### Minimum direct gap and effective hole mass of crystals that contain silicon

Using GPAW with GLLB-SC, we computed the minimum direct gap and effective hole mass of 7 crystals that contain silicon. The table summarizes the results. The structures had been relaxed beforehand with PBEsol.

\begin{tabular}{lrr}
\hline
crystal & minimum direct gap (eV) & hole mass (mₑ) \\
\hline
Ti4PdPt3Si4 (P-43m) & 1.449 & 0.8 \\
Si5GeC6 (P3m1) & 4.271 & 0.7 \\
Si3Ge (Cm) & 1.075 & 0.2 \\
SiGe5Sn3C9 (P31m) & 2.661 & 0.3 \\
Si3N4 (P31c) & 7.423 & 1.5 \\
Si4GeSn (Imm2) & 0.623 & 0.2 \\
Si3Ge2SnN8 (C2/m) & 2.855 & 0.8 \\
\hline
\end{tabular}

Of all entries, Si3N4 has the largest minimum direct gap, at 7.423 eV, and Si4GeSn the smallest, at 0.623 eV. As the effective hole mass rises, the minimum direct gap mostly rises too, though not in every case. Despite an effective hole mass of 0.8 mₑ, larger than the 0.7 mₑ of Si5GeC6, Ti4PdPt3Si4 has a minimum direct gap of 1.449 eV, which is smaller than the 4.271 eV of Si5GeC6.